**Calculated maximum shift of a host atom and gap between filled and empty levels for argon interstitials**

For 10 argon interstitials the table gives maximum shift of a host atom and gap between filled and empty levels, each value calculated at the PBEsol level with VASP.

```
crystal    crystal structure                             defect  max. shift of a host atom (Å)  gap between filled and empty levels (eV)
WO3                ReO3 type  Ar interstitial, cell of 33 atoms                            0.0                                      0.54
SrGa2Se4                Cccm  Ar interstitial, cell of 29 atoms                            0.1                                      1.75
SiGe                wurtzite  Ar interstitial, cell of 37 atoms                            0.2                                      0.34
Cd3TeSeS                P3m1  Ar interstitial, cell of 25 atoms                            0.2                                      0.00
KMgBi                 P4/nmm  Ar interstitial, cell of 25 atoms                            0.2                                      0.50
YSc2InN4                Pmmm  Ar interstitial, cell of 33 atoms                            0.6                                      0.75
La3AgSiS7               P6_3  Ar interstitial, cell of 25 atoms                            1.1                                      1.81
AlIn3N4                   Pm  Ar interstitial, cell of 33 atoms                            1.6                                      0.28
Sc3AlN4                P-43m  Ar interstitial, cell of 33 atoms                            1.9                                      1.36
PdPtTe4               P2_1/c  Ar interstitial, cell of 25 atoms                            2.6                                      0.00
```

The Ar interstitial in PdPtTe4 comes out with the largest maximum shift of a host atom in the table, 2.6 Å, while the Ar interstitial in WO3 has the smallest, 0.0 Å. Sorting by maximum shift of a host atom leaves the gaps between filled and empty levels scattered, so for this set there is no clear link between them.